Using VASP 6.6.1 at the r2SCAN level, we have calculated the densities of states near the Fermi level of 8 crystals that contain boron. The results are collected in the table below. Structural relaxation was carried out beforehand at the PBEsol level. Values of the mean atomic mass are derived from the formula rather than from the calculations.

```
crystal  structure  mean atomic mass (u)  DOS within 0.2 eV of the Fermi level (states/eV per atom)
WB        I4_1/amd                 97.33                                                      0.287
TaB           Cmcm                 95.88                                                      0.200
CoPtB         Fmmm                 88.27                                                      0.522
Hf3TiB4       Cmmm                 78.32                                                      0.490
Mo3B          Cmcm                 74.67                                                      0.607
MoB           Cmcm                 53.38                                                      0.413
Nb2MnB2     P4/mbm                 52.47                                                      0.448
AlBAsN        Pmm2                 31.68                                                      0.193
```

Of the crystals considered, Mo3B has the highest density of states near the Fermi level, at 0.607 states/eV per atom, whereas AlBAsN has the lowest, at 0.193 states/eV per atom. Within this set, the density of states near the Fermi level shows no evident dependence on the mean atomic mass.